## Calculated density and minimum direct gap of crystals of space group P2/m

For 6 crystals of space group P2/m, the table gives the density and minimum direct gap as calculated with RPBE in SIESTA. The formula gives the mean atomic mass, so no calculation enters it.

| crystal | density (g/cm³) | minimum direct gap (eV) | mean atomic mass (u) |
|---|---|---|---|
| BaSrZrHfO6 | 6.537 | 3.5 | 59 |
| Y2ScInN4 | 5.891 | 0.9 | 49 |
| VAlCd4O8 | 6.282 | 0.5 | 47 |
| Y2ScAlN4 | 5.003 | 0.4 | 38 |
| VZn4AlO8 | 5.136 | 0.8 | 33 |
| Na2LiSc3S6 | 2.731 | 0.2 | 32 |

BaSrZrHfO6 shows the highest density in the table, at 6.537 g/cm³, while Na2LiSc3S6 has the lowest, at 2.731 g/cm³. Most crystals that have a higher mean atomic mass also show a higher density. Compare Y2ScInN4 with VAlCd4O8: Y2ScInN4 has the higher mean atomic mass, 49 u against 47 u, while its density of 5.891 g/cm³ is lower than the 6.282 g/cm³ of VAlCd4O8. A larger volume per atom explains why Y2ScInN4 falls behind VAlCd4O8 in density despite heavier atoms. The volumes per atom are 13.9 Å³ for Y2ScInN4 and 12.4 Å³ for VAlCd4O8. The 3 crystals that contain oxygen have a mean density of 5.985 g/cm³, the others one of 4.542 g/cm³.